# Density of states near the Fermi level, surface energy and work function for a set of films that contain bismuth

Please find below the density of states near the Fermi level, surface energy and work function of 8 films that contain bismuth, which I calculated with PBE in Quantum ESPRESSO 7.5.

<table>
<tr><th>crystal</th><th>crystal structure</th><th>film</th><th>DOS within 0.2 eV of the Fermi level (states/eV per atom)</th><th>surface energy (J/m²)</th><th>work function (eV)</th></tr>
<tr><td>LuBi(001)</td><td>rock salt</td><td>12.4 Å</td><td>0.1</td><td>0.47</td><td>4.0</td></tr>
<tr><td>YBi(001)</td><td>rock salt</td><td>15.8 Å</td><td>0.1</td><td>0.48</td><td>4.0</td></tr>
<tr><td>Pd2BiSb(11-20)</td><td>P-6m2</td><td>8.4 Å</td><td>0.5</td><td>0.67</td><td>4.5</td></tr>
<tr><td>SnBi(100)</td><td>I-4m2</td><td>12.4 Å</td><td>0.5</td><td>0.22</td><td>4.0</td></tr>
<tr><td>LaBi3(111)</td><td>Cu3Au type</td><td>8.7 Å</td><td>0.6</td><td>0.38</td><td>3.8</td></tr>
<tr><td>PtBi2(100)</td><td>I4/mmm</td><td>6.8 Å</td><td>0.6</td><td>0.54</td><td>4.3</td></tr>
<tr><td>AlInBi2(11-20)</td><td>R-3m</td><td>6.4 Å</td><td>0.8</td><td>0.41</td><td>4.0</td></tr>
<tr><td>BaLaBi(010)</td><td>Imm2</td><td>10.4 Å</td><td>1.2</td><td>0.41</td><td>2.5</td></tr>
</table>

The work function and the surface energy tend to rise together: crystals with a larger work function mostly show a higher surface energy. An exception can be seen in SnBi(100), whose work function (4.0 eV) is larger than that of BaLaBi(010) (2.5 eV), while its surface energy (0.22 J/m²) is lower than that of BaLaBi(010) (0.41 J/m²).